This table gives calculated values of lattice parameter a and density for 18 crystals of space group P6_3/mmc that contain carbon. The calculations were done with PBE in Quantum ESPRESSO. Bear in mind that the mean atomic mass needs no calculation of this kind, since it comes straight from the formula.

| crystal | mean atomic mass (u) | a (Å) | density (g/cm³) |
|---|---|---|---|
| C | 12.0 | 2.5116 | 3.5 |
| Ti2Al3C4 | 25.0 | 3.2542 | 3.8 |
| Ti4AlC3 | 31.8 | 3.0818 | 4.4 |
| Ti2AlC | 33.7 | 3.0664 | 4.0 |
| V2AlC | 35.2 | 2.9058 | 4.9 |
| Ti3GeC2 | 40.0 | 3.0956 | 5.4 |
| MoC | 54.0 | 2.9146 | 8.6 |
| Hf2Al3C4 | 54.0 | 3.3375 | 7.5 |
| Ta2Al3C4 | 54.5 | 3.2928 | 8.0 |
| Zr2AlC | 55.4 | 3.3191 | 5.3 |
| V2InC | 57.2 | 3.0217 | 7.1 |
| GaMo2C | 68.4 | 3.0625 | 8.5 |
| Zr2InC | 77.3 | 3.3624 | 7.0 |
| Nb2InC | 78.2 | 3.1901 | 8.1 |
| HfC | 95.3 | 3.8516 | 10.6 |
| Hf4AlC3 | 97.1 | 3.2984 | 11.0 |
| Hf2InC | 121.0 | 3.3272 | 11.3 |
| Ta2InC | 122.2 | 3.1689 | 12.9 |

The highest density in this table is that of Ta2InC, 12.9 g/cm³, while the lowest is that of C, 3.5 g/cm³. As a rule, crystals with a higher mean atomic mass also have a higher density, though there are exceptions. Compare Zr2InC with MoC. Although Zr2InC has the higher mean atomic mass of the two (77.3 u and 54.0 u), its density of 7.0 g/cm³ is lower than the 8.6 g/cm³ of MoC. Although the atoms in Zr2InC are heavier than those in MoC, Zr2InC is less dense. This is because each atom has more room, 18.466 Å³ compared with 10.453 Å³, and density is mean atomic mass divided by volume per atom. Only one element differs along the series V2InC 7.1 g/cm³, Nb2InC 8.1 g/cm³, Ta2InC 12.9 g/cm³, each time taking the next element down the same group, and each step brings a rise in the density. Splitting the table in two is useful here: the 4 crystals that contain titanium average 4.4 g/cm³ in density, and the others average 8.2 g/cm³.